Calculated minimum direct gap, mean nearest-neighbour distance and electron affinity for a set of films that contain selenium

The table below collects the minimum direct gap, mean nearest-neighbour distance and electron affinity of 21 films that contain selenium, all of which were calculated at the LDA level with GPAW.

```
crystal,crystal structure,film,minimum direct gap (eV),mean nearest-neighbour distance (Å),electron affinity (eV)
BeSe(110),zinc blende,3.6 Å,3.89,2.1117,3.192
LiBSe2(11-20),P3m1,3.5 Å,2.42,2.0418,3.588
Zn2SeS(11-20),P3m1,7.7 Å,2.33,2.2827,3.781
Zn3SeS2(010),Cc,11.4 Å,2.15,2.2760,3.898
Zn2CdSe3(11-20),P3m1,4.0 Å,2.12,2.3704,3.803
NaAlSeS(11-20),R3m,16.2 Å,1.87,2.4734,3.294
Pb3SeS2(11-20),P-3m1,4.2 Å,1.73,2.6873,3.454
Pb3TeSeS(11-20),P3m1,4.3 Å,1.50,2.7574,3.575
Hg2TeSe(11-20),P3m1,4.4 Å,1.47,2.5799,3.976
GeSe2(010),Fdd2,15.5 Å,1.30,2.3642,4.625
Bi2Se3(100),Pnma,5.8 Å,1.11,2.7259,4.715
Sc2GeTe2Se2(100),Imm2,5.6 Å,1.06,2.5847,4.364
Bi3SbTe5Se(010),Cm,4.3 Å,0.98,2.7556,3.844
GaTlSe2(100),I4/mcm,3.9 Å,0.90,2.6083,4.795
Li2Bi2Se3S(100),Imm2,5.6 Å,0.89,2.5825,4.188
GaCuSe2(110),I-42d,5.9 Å,0.87,2.3375,4.979
Pb2TeSe(11-20),R-3m,8.8 Å,0.82,2.8737,4.134
K2Se3(110),Cmc2_1,17.9 Å,0.77,2.7173,3.665
GaCu2BSe4(100),I-4,13.3 Å,0.54,2.1512,5.166
Pt2TeSeS2(010),Cm,3.8 Å,0.52,2.2592,4.593
Fe3Se2S4(001),–,"8 Å, Se at the surface",0.31,2.1510,4.682
```

In most of these crystals a larger electron affinity is matched by a smaller minimum direct gap, although this holds as a tendency rather than a rule. One pair that goes against it is GeSe2(010) and K2Se3(110). Although GeSe2(010) has the larger electron affinity, 4.625 eV compared with 3.665 eV, its minimum direct gap of 1.30 eV is larger than the 0.77 eV of K2Se3(110). Of the crystals in the table, BeSe(110) has the largest minimum direct gap, at 3.89 eV, while Fe3Se2S4(001) has the smallest, at 0.31 eV. The 3 crystals that contain zinc have a mean minimum direct gap of 2.20 eV, compared with 1.27 eV for the remainder.